Calculated surface energy and work function for films with (100) faces

Values of surface energy and work function for 13 films with (100) faces. They were calculated in CP2K with LDA.

```
crystal,crystal structure,film,surface energy (J/m²),work function (eV)
Sn2TeSe(100),C2/m,7.1 Å,0.488,4.417
TlNi2S2(100),I4/mmm,3.7 Å,0.614,4.764
Bi2SO2(100),I4/mmm,5.7 Å,1.035,4.517
YVAs4(100),Pmn2_1,7.1 Å,1.064,4.356
VO2(100),P4_2/mnm,6.8 Å,1.122,5.934
Al2Ni(100),C2/m,19.2 Å,1.325,4.475
LaGa3Cu(100),I4mm,6.4 Å,1.336,4.111
NiSn(100),Pnma,8.8 Å,1.390,4.670
TiSi(100),Cmmm,10.9 Å,1.930,4.072
NiGe(100),Pnma,5.2 Å,1.966,4.481
ZrTiSi2(100),Pmn2_1,5.6 Å,2.204,4.147
TiSi2(100),Cmcm,5.3 Å,2.471,4.610
Co2MoB4(100),Immm,7.6 Å,3.621,5.571
```

For surface energy, the top value is 3.621 J/m², for Co2MoB4(100). The bottom value is 0.488 J/m², for Sn2TeSe(100). The work function does not follow the surface energy in any clear way in these data. Mean surface energy: 2.202 J/m² for the 3 crystals that contain silicon, 1.396 J/m² for the rest.